### Crystals with the fcc structure and their Fermi velocity and Drude plasma energy

Below you will find 10 crystals with the fcc structure. Their Fermi velocity and Drude plasma energy were computed with WC in Elk 10.4.9. All structures used here were first relaxed with PBEsol.

| crystal | mean Fermi velocity (×10⁵ m/s) | Drude plasma energy (eV) |
|---|---|---|
| Pd | 2.99 | 7.460 |
| Ba | 3.17 | 2.932 |
| Ca | 3.51 | 4.107 |
| Pt | 4.37 | 8.886 |
| Rh | 6.25 | 10.255 |
| Ir | 7.93 | 10.742 |
| Cu | 10.89 | 9.043 |
| Au | 13.39 | 8.870 |
| Ag | 14.18 | 9.218 |
| Al | 14.31 | 12.383 |

Al comes out on top in Fermi velocity, at 14.31 ×10⁵ m/s, while Pd sits at the bottom with 2.99 ×10⁵ m/s. On the whole, a higher Drude plasma energy goes with a higher Fermi velocity in this table. Expect some exceptions. The tendency does not hold for Rh and Au. The Drude plasma energy of Rh is 10.255 eV and that of Au is 8.870 eV, but the Fermi velocity of Rh (6.25 ×10⁵ m/s) is lower than that of Au (13.39 ×10⁵ m/s).